We ran r2SCAN calculations in GPAW on 10 point defects in crystals that contain manganese, and what you see in the table are the resulting maximum gap near the Fermi level and maximum atomic spin moment.

```json
[
  {"crystal": "CsMnF3", "crystal structure": "cubic perovskite", "defect": "Cu-doped, cell of 30 atoms", "max. gap near the Fermi level (eV)": 2.963, "max. spin moment of an atom (μB)": 4.489},
  {"crystal": "Rb2MnF4", "crystal structure": "I4/mmm", "defect": "Bi-doped, cell of 28 atoms", "max. gap near the Fermi level (eV)": 1.344, "max. spin moment of an atom (μB)": 4.484},
  {"crystal": "MnCO3", "crystal structure": "R-3c", "defect": "Mn vacancy, cell of 39 atoms", "max. gap near the Fermi level (eV)": 1.998, "max. spin moment of an atom (μB)": 4.471},
  {"crystal": "MnH4Cl2O2", "crystal structure": "C2/m", "defect": "Se-doped, cell of 36 atoms", "max. gap near the Fermi level (eV)": 1.540, "max. spin moment of an atom (μB)": 4.448},
  {"crystal": "MnO", "crystal structure": "R-3m", "defect": "O vacancy, cell of 27 atoms", "max. gap near the Fermi level (eV)": 1.315, "max. spin moment of an atom (μB)": 4.351},
  {"crystal": "Mn3O4", "crystal structure": "I4_1/amd", "defect": "16.7% Zn", "max. gap near the Fermi level (eV)": 0.685, "max. spin moment of an atom (μB)": 4.333},
  {"crystal": "MnSbSe2I", "crystal structure": "C2/m", "defect": "25% Sn", "max. gap near the Fermi level (eV)": 1.009, "max. spin moment of an atom (μB)": 4.304},
  {"crystal": "MnGa2S4", "crystal structure": "I-4", "defect": "Pb-doped, cell of 35 atoms", "max. gap near the Fermi level (eV)": 1.060, "max. spin moment of an atom (μB)": 4.283},
  {"crystal": "MnBi2Te4", "crystal structure": "–", "defect": "12.5% Sn, sheet", "max. gap near the Fermi level (eV)": 0.493, "max. spin moment of an atom (μB)": 4.272},
  {"crystal": "MnWO4", "crystal structure": "P2/c", "defect": "W vacancy, cell of 23 atoms", "max. gap near the Fermi level (eV)": 0.369, "max. spin moment of an atom (μB)": 3.704}
]
```

- Now compare maximum gap near the Fermi level with maximum atomic spin moment: crystals with a larger maximum gap near the Fermi level mostly have a larger maximum atomic spin moment too.
- Against the trend, Pb-doped MnGa2S4 has a larger maximum gap near the Fermi level than Mn3O4 with 16.7% Zn, 1.060 eV against 0.685 eV, and a maximum atomic spin moment that is smaller, 4.283 μB against 4.333 μB.
- Among these crystals, Cu-doped CsMnF3 has the largest maximum atomic spin moment, 4.489 μB, while the W vacancy in MnWO4 has the smallest, 3.704 μB.